Here we compare 8 crystals that contain silver. For each one the table gives the formation energy, volume per atom and net spin moment per atom. The values come from PBE+U calculations in VASP.

| crystal | structure | formation energy (eV/atom) | volume per atom (Å³) | net moment per atom (μB) |
|---|---|---|---|---|
| CrAgGe2O6 | C2/c | -1.868 | 12.4 | 0.30 |
| NbNiAgO4 | P4_322 | -1.870 | 12.9 | 0.29 |
| Mn2FeAg3O6 | P-3m1 | -1.342 | 13.0 | 0.00 |
| CrAg6O5 | Cmcm | -0.587 | 13.8 | 0.16 |
| Mn2Ag2OF6 | Fd-3m | -2.086 | 13.9 | 0.73 |
| Na6Fe5Ag2O10 | P1 | -1.391 | 14.2 | 0.09 |
| NiAg6O4 | P6_3mc | -0.239 | 14.9 | 0.00 |
| MnAg2Se2O8 | C2/c | -1.146 | 14.9 | 0.00 |

Crystals with a larger net spin moment per atom mostly have a lower formation energy. An exception is CrAg6O5 against Mn2FeAg3O6. Its net spin moment per atom is larger (0.16 μB against 0.00 μB), yet its formation energy is higher (-0.587 eV/atom against -1.342 eV/atom).